**Computed minimum direct gaps in crystals of three elements**

The table below lists the minimum direct gaps of 13 crystals of three elements, which I calculated with PBE in GPAW. The crystal structures had been relaxed with PBEsol before these calculations. The mean atomic mass did not need a calculation and simply followed from the chemical formula.

| crystal | structure | minimum direct gap (eV) | mean atomic mass (u) |
|---|---|---|---|
| AlGa5Sb6 | P31m | 0.193 | 92 |
| Ba2HfO4 | I4/mmm | 3.657 | 74 |
| GaAlN2 | P-6m2 | 1.933 | 31 |
| Mg3CdO4 | Pm-3m | 3.161 | 31 |
| Ga2InN3 | R3 | 0.917 | 49 |
| Si5PbC6 | P3m1 | 1.017 | 35 |
| SrPbO2 | Pma2 | 1.194 | 82 |
| CsCuI3 | C222_1 | 0.351 | 115 |
| Hf2GeO6 | C222 | 4.598 | 58 |
| HfTi2O6 | C2 | 3.976 | 41 |
| Cd3Se2S | I-4m2 | 0.726 | 88 |
| Al2InF9 | P4/mmm | 5.261 | 28 |
| AlCuTe2 | I-42d | 1.153 | 86 |

The mean atomic mass and the minimum direct gap tended to move in opposite directions: where the mean atomic mass was higher, the minimum direct gap was mostly smaller. One exception was Ba2HfO4: its mean atomic mass was higher than that of Si5PbC6 (74 u against 35 u), yet its minimum direct gap was larger (3.657 eV against 1.017 eV).